# Point defects in crystals that contain oxygen: calculated gap between filled and empty levels and defect formation energy

For 17 point defects in crystals that contain oxygen, we calculated the gap between filled and empty levels and defect formation energy with PBE, using Quantum ESPRESSO 7.5, and collect the results in the following table.

<table>
<tr><th>crystal</th><th>crystal structure</th><th>defect</th><th>gap between filled and empty levels (eV)</th><th>defect formation energy (eV)</th></tr>
<tr><td>Mg3Zn2O5</td><td>C2/m</td><td>O vacancy (next to 3 Mg and 3 Zn), cell of 29 atoms</td><td>2.36</td><td>4.793</td></tr>
<tr><td>ScInO3</td><td>P6_3/mmc</td><td>Sc-on-In antisite, cell of 30 atoms</td><td>2.39</td><td>-4.599</td></tr>
<tr><td>AlGa3O6</td><td>R3</td><td>Ga-on-Al antisite, cell of 40 atoms</td><td>2.96</td><td>2.973</td></tr>
<tr><td>HfTi3O8</td><td>P2</td><td>Ti vacancy (site 2 of 3), cell of 23 atoms</td><td>0.00</td><td>15.004</td></tr>
<tr><td>Al3GaO6</td><td>R3</td><td>Al vacancy (site 1 of 3), cell of 39 atoms</td><td>0.00</td><td>11.740</td></tr>
<tr><td>MgZnO2</td><td>Pmc2_1</td><td>H interstitial, cell of 33 atoms</td><td>0.00</td><td>1.577</td></tr>
<tr><td>InGaZnO4</td><td>R3m</td><td>Zn-on-In antisite, cell of 28 atoms</td><td>0.00</td><td>2.456</td></tr>
<tr><td>ZrSiO4</td><td>I4_1/a</td><td>Si-on-Zr antisite, cell of 24 atoms</td><td>3.07</td><td>6.128</td></tr>
<tr><td>Ba2ZrTiO6</td><td>Fm-3m</td><td>Ba vacancy, cell of 29 atoms</td><td>0.00</td><td>8.374</td></tr>
<tr><td>La3YO6</td><td>P3m1</td><td>O vacancy (site 2 of 6), cell of 29 atoms</td><td>0.79</td><td>6.163</td></tr>
<tr><td>AlGa2InO6</td><td>Cm</td><td>In-on-Ga antisite (site 2 of 2), cell of 30 atoms</td><td>2.03</td><td>1.343</td></tr>
<tr><td>TiO2</td><td>Pnma</td><td>O interstitial, cell of 25 atoms</td><td>2.33</td><td>5.611</td></tr>
<tr><td>MgZnCdO3</td><td>P3m1</td><td>O vacancy (next to 1 Cd and 3 Mg), cell of 23 atoms</td><td>1.18</td><td>4.406</td></tr>
<tr><td>GaIn3O6</td><td>R3</td><td>Cu interstitial, cell of 41 atoms</td><td>0.00</td><td>2.966</td></tr>
<tr><td>Mg2Zn3CdO6</td><td>P3m1</td><td>O vacancy (site 4 of 6), cell of 35 atoms</td><td>0.72</td><td>3.749</td></tr>
<tr><td>MgV2O6</td><td>C2/m</td><td>O vacancy (3-fold site), cell of 26 atoms</td><td>0.06</td><td>4.320</td></tr>
<tr><td>CdAl2O4</td><td>spinel</td><td>H interstitial, cell of 29 atoms</td><td>0.00</td><td>2.567</td></tr>
</table>

Among the crystals in the table, the Ti vacancy in HfTi3O8 has the highest defect formation energy (15.004 eV) and the Sc-on-In antisite in ScInO3 has the lowest defect formation energy (-4.599 eV). No clear trend links the defect formation energy to the gap between filled and empty levels in this table. If the table is split into the 3 crystals that contain titanium and the others, the mean defect formation energy is 9.663 eV for the first group and 3.613 eV for the second. The gap between filled and empty levels hardly distinguishes the O vacancy in Mg3Zn2O5 (2.36 eV) from the Sc-on-In antisite in ScInO3 (2.39 eV), but the defect formation energy does: 4.793 eV against -4.599 eV. Each defect is neutral, and its energy is computed for atoms exchanged with the pure elements.